The table reports distance to the site's neighbours and gap between filled and empty levels for 6 point defects in crystals that contain oxygen. These values were not measured but calculated, with PBEsol in GPAW.

\begin{tabular}{lrrrr}
\hline
crystal & crystal structure & defect & mean distance to neighbours (Å) & gap between filled and empty levels (eV) \\
\hline
SiGeO4 & Cmmm & B-doped, cell of 24 atoms & 1.9729 & 0.00 \\
YPO4 & I4\_1/amd & As-doped, cell of 36 atoms & 1.6980 & 4.54 \\
In2O3 & R-3c & 12.5\% Ce & 2.3157 & 0.00 \\
Ba2PbO4 & I4/mmm & 25\% Cl & 2.5902 & 0.00 \\
GeO2 & P3\_121 & 16.7\% N & 1.8514 & 0.71 \\
SiO2 & P3\_221 & 16.7\% B & 1.4608 & 0.07 \\
\hline
\end{tabular}

Crystals with a larger gap between filled and empty levels tend to have a smaller distance to the site's neighbours. One deviation is seen for As-doped YPO4 compared with SiO2 with 16.7% B: the gap between filled and empty levels is larger for As-doped YPO4 (4.54 eV) than for SiO2 with 16.7% B (0.07 eV), whereas the distance to the site's neighbours of As-doped YPO4 (1.6980 Å) is larger than that of SiO2 with 16.7% B (1.4608 Å).